Below are Poisson's ratio and lattice parameter a for 8 crystals with the antifluorite structure. Every value comes from r2SCAN+D3(BJ) calculations done in GPAW 26.7.0.

\begin{tabular}{lrr}
\hline
crystal & Poisson's ratio & a (Å) \\
\hline
Li2S & 0.175 & 5.658 \\
Li2Se & 0.186 & 5.947 \\
Li2Te & 0.210 & 6.463 \\
Mg2Sn & 0.201 & 6.715 \\
Mg2Pb & 0.203 & 6.779 \\
Rb2S & 0.319 & 7.711 \\
Rb2Se & 0.323 & 7.985 \\
Rb2Te & 0.321 & 8.482 \\
\hline
\end{tabular}

Set side by side, Poisson's ratio and lattice parameter a mostly move in the same direction, a higher Poisson's ratio going with a larger lattice parameter a. An exception is Li2Te against Mg2Sn. Its Poisson's ratio is higher (0.210 against 0.201), yet its lattice parameter a is smaller (6.463 Å against 6.715 Å).